# Calculated substitution energy, distance to the site's neighbours and change in volume per atom of point defects in crystals that contain nitrogen

The table below lists 17 point defects in crystals that contain nitrogen with their substitution energy, distance to the site's neighbours and change in volume per atom. All values were calculated with MACE-MPA-0+D3(BJ) in MACE.

| crystal | crystal structure | defect | substitution energy (eV) | mean distance to neighbours (Å) | change in volume (%) |
|---|---|---|---|---|---|
| Li16Nb2N8O | R-3 | Pb-doped, cell of 27 atoms | 3.784 | 2.7777 | 16.783 |
| Al3B5N8 | Cm | S-doped, cell of 32 atoms | 4.806 | 1.9243 | 7.700 |
| Si3N4 | P31c | Bi-doped, cell of 28 atoms | 7.244 | 2.1262 | 5.360 |
| GaAlN2 | Pmn2_1 | As-doped, cell of 32 atoms | 4.039 | 2.2758 | 5.019 |
| ZnSiN2 | R3m | Bi-doped, cell of 28 atoms | 3.062 | 2.2463 | 4.566 |
| YScAl2N4 | R-3m | S-doped, cell of 32 atoms | 1.615 | 2.4032 | 3.418 |
| Zn2GaNO2 | Cmc2_1 | Pb-doped, cell of 36 atoms | 3.230 | 2.2627 | 3.204 |
| GaIn3N4 | P3m1 | Si-doped, cell of 32 atoms | 2.605 | 2.4280 | 3.191 |
| Al6As3P2N | P31m | Sn-doped, cell of 36 atoms | 1.240 | 2.2081 | 1.451 |
| Mg4Si3SnN8 | C2 | Al-doped, cell of 32 atoms | 1.115 | 1.8996 | 1.161 |
| Al2GaInN4 | I-4 | Zn-doped, cell of 32 atoms | 3.492 | 2.0296 | 0.937 |
| Al4Ga2P3N3 | P3m1 | In-doped, cell of 48 atoms | 1.373 | 2.4542 | 0.708 |
| GaN | zinc blende | O-doped, cell of 32 atoms | -1.880 | 2.0494 | 0.686 |
| Si2N2O | Cmc2_1 | C-doped, cell of 30 atoms | 2.973 | 1.7672 | 0.647 |
| AlGa5As2N4 | P3m1 | C-doped, cell of 36 atoms | 1.628 | 1.9756 | -0.459 |
| Ga6AsN5 | P31m | Si-doped, cell of 36 atoms | -0.885 | 1.8102 | -0.868 |
| Al3GaIn2N6 | P31m | Zn-doped, cell of 36 atoms | 0.220 | 2.0356 | -1.268 |

Crystals with a larger change in volume per atom tend to have a higher substitution energy as well, though not in every case. The tendency does not hold for S-doped YScAl2N4 and Zn-doped Al2GaInN4. The change in volume per atom of S-doped YScAl2N4 is 3.418 % and that of Zn-doped Al2GaInN4 is 0.937 %, but the substitution energy of S-doped YScAl2N4 (1.615 eV) is lower than that of Zn-doped Al2GaInN4 (3.492 eV). The 3 crystals that contain arsenic have a mean substitution energy of 0.661 eV. For the others the mean is 2.691 eV. The highest substitution energy in the table belongs to Bi-doped Si3N4 (7.244 eV). The lowest substitution energy belongs to O-doped GaN (-1.880 eV).